For 9 crystals of two elements, the mean nearest-neighbour distance and maximum atomic spin moment were calculated with PBE using VASP, and the results are given in the following table.

| crystal | structure | mean nearest-neighbour distance (Å) | max. spin moment of an atom (μB) |
|---|---|---|---|
| Zr2Ti | P6_3/mmc | 2.95 | 0.87 |
| CoO | Cmc2_1 | 1.93 | 2.19 |
| AlCo3 | Cu3Au type | 2.53 | 1.32 |
| CrO2 | P4_2nm | 1.88 | 1.84 |
| TiF2 | fluorite | 2.25 | 1.70 |
| Co3N | P6_322 | 1.87 | 0.97 |
| VO2 | P4_2nm | 1.83 | 0.81 |
| CoCu | P3m1 | 2.47 | 1.65 |
| MnFe2 | CdI2 type | 2.42 | 2.05 |

Of the crystals in the table, CoO had the largest maximum atomic spin moment, at 2.19 μB, and VO2 the smallest, at 0.81 μB. Across these crystals, the maximum atomic spin moment varied without any evident pattern with respect to the mean nearest-neighbour distance. Although their mean nearest-neighbour distance was almost identical, 1.88 Å for CrO2 and 1.87 Å for Co3N, the two differed clearly in maximum atomic spin moment, with 1.84 μB against 0.97 μB.